Listed below are the longitudinal speed of sound, elastic constant C12 and Poisson's ratio of 10 crystals of space group P6_3/mmc. The numbers come from calculations with MACE-MPA-0 as the method and MACE 0.3.16 as the code. Unlike the other columns, the mean atomic mass needs no calculation. It is fixed by the chemical formula.

\begin{tabular}{lrrrr}
\hline
crystal & longitudinal speed of sound (km/s) & C12 (GPa) & Poisson's ratio & mean atomic mass (u) \\
\hline
Ti2InGe & 4.68 & 82 & 0.3663 & 70.8 \\
BaLiPdH3 & 3.70 & 40 & 0.3428 & 42.3 \\
AlW4C3 & 5.41 & 207 & 0.3286 & 99.8 \\
Zr2InSi & 5.04 & 70 & 0.3063 & 81.3 \\
CrMoN2 & 9.11 & 237 & 0.2898 & 44.0 \\
SrCuN & 4.73 & 75 & 0.2841 & 55.1 \\
Nb2SiAs & 6.08 & 90 & 0.2802 & 72.2 \\
CsTaCl3 & 2.47 & 10 & 0.2789 & 84.0 \\
Nb3AlC2 & 7.48 & 143 & 0.2726 & 55.0 \\
MgHfSi & 5.12 & 73 & 0.2619 & 77.0 \\
\hline
\end{tabular}

Of all crystals in the table, CrMoN2 has the highest longitudinal speed of sound, at 9.11 km/s, and CsTaCl3 the lowest, at 2.47 km/s. In most pairs of crystals, the one with the higher longitudinal speed of sound also has the higher elastic constant C12. Zr2InSi and Ti2InGe go against this tendency: Zr2InSi has the higher longitudinal speed of sound (5.04 km/s against 4.68 km/s), yet its elastic constant C12 is lower, 70 GPa against 82 GPa.